We report the degree of spin polarisation near the Fermi level, maximum atomic spin moment and Fermi velocity of 11 crystals of three elements, calculated at the optB86b-vdW level with VASP 6.6.1. Crystal structures were relaxed beforehand with PBE. The formula alone determines the mean atomic mass listed in the table.

```
crystal,structure,degree of spin polarisation (%),max. spin moment of an atom (μB),mean Fermi velocity (×10⁵ m/s),mean atomic mass (u)
MgFeO2,R-3m,100.0,3.549,1.91,28
MnInNi2,Heusler,33.8,3.512,4.63,72
MnCo2Pd,P4mm,50.3,3.463,2.94,70
MnNi2Pt,C2/m,45.8,3.362,2.46,92
FeNi2Pt,C2/m,71.8,2.771,2.36,92
NbMnP2,P-3m1,11.2,1.992,3.03,52
CoNi2Pt,C2/m,72.1,1.728,2.49,93
Al2CoNi,P4/mmm,12.9,0.497,4.44,43
Al2CoIr,P4/mmm,19.3,0.276,3.90,76
Al2CoRh,P4/mmm,23.4,0.258,3.55,54
Ni2CuIr,Pmmm,2.9,0.095,1.96,93
```

The data show a tendency for maximum atomic spin moment to be larger where degree of spin polarisation near the Fermi level is higher. This does not hold for CoNi2Pt and MnInNi2: CoNi2Pt has the higher degree of spin polarisation near the Fermi level (72.1 % against 33.8 %), but its maximum atomic spin moment is smaller (1.728 μB against 3.512 μB). Across the set, maximum atomic spin moment spans 0.095 μB (Ni2CuIr) to 3.549 μB (MgFeO2). Among the 3 crystals that contain aluminium, the mean maximum atomic spin moment is 0.344 μB. For all others it is 2.559 μB.